Table of volume per atom, band gap and transverse speed of sound for crystals that contain antimony

For 14 crystals that contain antimony, the volume per atom, band gap and transverse speed of sound were calculated with LDA using GPAW, and the results are collected below.

```
crystal,volume per atom (Å³),band gap (eV),transverse speed of sound (km/s)
ScPtSb (half-Heusler),20.37,0.7,2.5
YSc3Pt4Sb4 (P-43m),20.92,0.7,2.5
ScPdSb (half-Heusler),20.14,0.3,2.7
ScNiSb (half-Heusler),17.65,0.3,3.3
AlGaSbP (Pmm2),23.77,0.3,3.0
LuPdSb (half-Heusler),21.50,0.2,2.3
AlGaIn2Sb4 (Pmm2),30.44,0.2,2.2
MgNi2Sb (Heusler),13.62,0.0,2.5
Cu3SbTe4 (P-43m),23.01,0.0,1.8
In3Sb2P (Imm2),30.12,0.0,2.1
CsSbO3 (cubic perovskite),13.58,0.0,3.7
In4SbAs2P (P-42m),28.00,0.0,2.2
InBSb2 (P-4m2),24.41,0.0,2.2
ScSb (rock salt),23.58,0.0,2.6
```

Values of transverse speed of sound range from 1.8 km/s for Cu3SbTe4 to 3.7 km/s for CsSbO3. Crystals with a higher transverse speed of sound tend to have a smaller volume per atom. Compared with ScPtSb, AlGaSbP has a higher transverse speed of sound (3.0 km/s versus 2.5 km/s) and yet a larger volume per atom (23.77 Å³ versus 20.37 Å³).